Calculated volume per atom and density of crystals that contain carbon

For 13 crystals that contain carbon, the volume per atom and density were calculated with RPBE, using VASP 6.6.1, and the results are collected in the table.

```
crystal	structure	volume per atom (Å³)	density (g/cm³)
LuYIr6B2C2	P-6m2	13.5	15.00
LuYIr6B3C	P-6m2	13.6	14.87
Ta2C	CdI2 type	14.2	14.61
HfTa3C4	Pm-3m	11.7	13.70
Ta3VC2	P3m1	13.5	12.69
TaSiC2	R3m	12.6	7.68
Nb4Al2CN	P-3m1	14.7	6.36
VC	rock salt	9.1	5.72
Ti4C3N	Pm-3m	10.2	4.91
TiC	rock salt	10.4	4.80
SiC	R3m	10.6	3.13
SiC	zinc blende	10.6	3.13
B13C2	R-3m	7.6	2.40
```

No crystal here exceeds Nb4Al2CN in volume per atom, which reaches 14.7 Å³, and none falls below B13C2, which comes to 7.6 Å³. In most pairs of crystals, the one with the larger volume per atom also has the higher density. Compare Nb4Al2CN with LuYIr6B2C2: although Nb4Al2CN has the larger volume per atom, 14.7 Å³ as opposed to 13.5 Å³, its density (6.36 g/cm³) is lower than that of LuYIr6B2C2 (15.00 g/cm³). The density of a crystal follows from two numbers: the mean atomic mass in u and the volume per atom in Å³. Their ratio, multiplied by 1.6605, is the density in g/cm³.